Calculations with WC in GPAW 26.7.0 yield the Fermi velocity and density of states near the Fermi level of 8 crystals that contain sulfur, which the table collects. The crystal structures had been relaxed beforehand with PBEsol.

| crystal | structure | mean Fermi velocity (×10⁵ m/s) | DOS within 0.2 eV of the Fermi level (states/eV per atom) |
|---|---|---|---|
| MnS | wurtzite | 1.9 | 0.517 |
| MnCoS | half-Heusler | 2.5 | 0.615 |
| MnS | NiAs type | 2.6 | 0.373 |
| TiSnS | P3m1 | 3.9 | 0.557 |
| CuS | P4_2/mmc | 6.5 | 0.377 |
| HgGeTeS | P4/mmm | 7.1 | 0.254 |
| CdHgTeS | P4/mmm | 7.1 | 0.296 |
| ZnHgTeS | P4/mmm | 8.3 | 0.322 |

The highest density of states near the Fermi level in the table belongs to MnCoS, the lowest density of states near the Fermi level to HgGeTeS. As a tendency, the density of states near the Fermi level is lower in those crystals whose Fermi velocity is higher. ZnHgTeS and HgGeTeS depart from this pattern. The Fermi velocity is higher for ZnHgTeS (8.3 ×10⁵ m/s) than for HgGeTeS (7.1 ×10⁵ m/s), yet the density of states near the Fermi level of ZnHgTeS, at 0.322 states/eV per atom, is higher than the 0.254 states/eV per atom found for HgGeTeS.